Calculated change in volume per atom, distance to the site's neighbours and density of states near the Fermi level for manganese-doped crystals

Here we have 13 manganese-doped crystals, and for each one the table lists the change in volume per atom, distance to the site's neighbours and density of states near the Fermi level, which we calculated with PBE in VASP.

| crystal | crystal structure | defect | change in volume (%) | mean distance to neighbours (Å) | DOS within 0.4 eV of the Fermi level (states/eV per atom) |
|---|---|---|---|---|---|
| AlFeCo2 | Heusler | Mn-doped, cell of 32 atoms | 0.00 | 2.488 | 0.41 |
| Al2CoRh | P4/mmm | Mn-doped, cell of 32 atoms | -0.79 | 2.480 | 0.39 |
| InN | rock salt | Mn-doped, cell of 32 atoms | -1.39 | 2.258 | 0.10 |
| LiMg3Ag4 | Im-3m | Mn-doped, cell of 32 atoms | -0.07 | 2.855 | 0.36 |
| V6FeNi | Pm-3 | Mn-doped, cell of 32 atoms | 0.18 | 2.599 | 1.04 |
| AlAgRhRu | F-43m | Mn-doped, cell of 32 atoms | 0.34 | 2.709 | 1.00 |
| CoNi3Si8 | Pmmm | Mn-doped, cell of 24 atoms | -0.25 | 2.326 | 0.28 |
| V3Co | Pm-3n | Mn-doped, cell of 32 atoms | 0.14 | 2.590 | 0.99 |
| TiCrO4 | Cmmm | Mn-doped, cell of 24 atoms | -0.39 | 1.916 | 0.26 |
| Ti2CN | R-3m | Mn-doped, cell of 28 atoms | -1.00 | 2.118 | 0.35 |
| LuFe2 | cubic Laves | Mn-doped, cell of 24 atoms | -0.37 | 2.503 | 0.97 |
| AlCo | CsCl type | Mn-doped, cell of 32 atoms | 0.38 | 2.461 | 0.50 |
| ZrTi2N3 | P-3m1 | Mn-doped, cell of 24 atoms | 0.53 | 2.204 | 0.44 |

Now compare change in volume per atom with density of states near the Fermi level: crystals with a larger change in volume per atom mostly have a higher density of states near the Fermi level too. If you compare Mn-doped AlFeCo2 with Mn-doped LuFe2, it goes against the trend. Mn-doped AlFeCo2 has the larger change in volume per atom (0.00 % against -0.37 %), and still its density of states near the Fermi level (0.41 states/eV per atom) is lower than that of Mn-doped LuFe2 (0.97 states/eV per atom). Going by the trend, Mn-doped CoNi3Si8 has the larger change in volume per atom, -0.25 % against -0.79 % for Mn-doped Al2CoRh, so one would expect the usual ordering in density of states near the Fermi level. It does not hold here either, since 0.28 states/eV per atom for Mn-doped CoNi3Si8 is lower than 0.39 states/eV per atom for Mn-doped Al2CoRh. For change in volume per atom, the two ends are Mn-doped ZrTi2N3 at 0.53 % and Mn-doped InN at -1.39 %.